In the table, 16 crystals that contain nickel appear with their formation energy, density of states near the Fermi level and mean nearest-neighbour distance. Each value was calculated with r2SCAN in VASP.

| crystal | formation energy (eV/atom) | DOS within 0.2 eV of the Fermi level (states/eV per atom) | mean nearest-neighbour distance (Å) |
|---|---|---|---|
| In2Ni (antifluorite) | -0.19 | 0.43 | 2.67 |
| MgNiPI (Pmm2) | -0.32 | 0.81 | 2.37 |
| TiAl2NiCu4 (Pmmm) | -0.16 | 0.56 | 2.57 |
| Al2NiRh (P4/mmm) | -0.91 | 0.41 | 2.52 |
| In2Ni3Sb2 (C2/m) | -0.17 | 0.39 | 2.56 |
| NiCuSb2 (P-3m1) | -0.14 | 0.36 | 2.58 |
| Nd2NiO4 (I4/mmm) | -2.84 | 1.35 | 2.15 |
| CoNiPdSi6 (P3m1) | -0.32 | 0.17 | 2.31 |
| TiNiSi4 (P4/mmm) | -0.36 | 0.35 | 2.39 |
| Al5NiCu (Cm) | -0.22 | 0.32 | 2.53 |
| CoNi2Si6 (I4/mmm) | -0.41 | 0.14 | 2.30 |
| HfNiSi2 (Pmn2_1) | -0.57 | 0.26 | 2.44 |
| AlNi2 (I4/mmm) | -0.44 | 0.61 | 2.43 |
| Cr3NiAs4 (P-3m1) | -0.35 | 0.36 | 2.52 |
| NiPtSiGe (Pmn2_1) | -0.47 | 0.30 | 2.37 |
| NiPd (CsCl type) | 0.06 | 0.93 | 2.56 |

When the crystals were compared by formation energy and by mean nearest-neighbour distance, a higher formation energy was mostly matched by a larger mean nearest-neighbour distance. This did not hold for CoNiPdSi6 and Al2NiRh. Although the formation energy was higher for CoNiPdSi6 (-0.32 eV/atom) than for Al2NiRh (-0.91 eV/atom), the mean nearest-neighbour distance of CoNiPdSi6 (2.31 Å) was smaller than that of Al2NiRh (2.52 Å). Likewise, MgNiPI did not follow the pattern. Its formation energy was -0.32 eV/atom, higher than the -0.57 eV/atom of HfNiSi2, while its mean nearest-neighbour distance was 2.37 Å and thus smaller than the 2.44 Å found for HfNiSi2. At one end of the range stood NiPd, with a formation energy of 0.06 eV/atom, the highest formation energy in the table. At the other end stood Nd2NiO4, with -2.84 eV/atom.

Calculations of this kind did not show whether all of these crystals can be made, and some of them exist only on paper.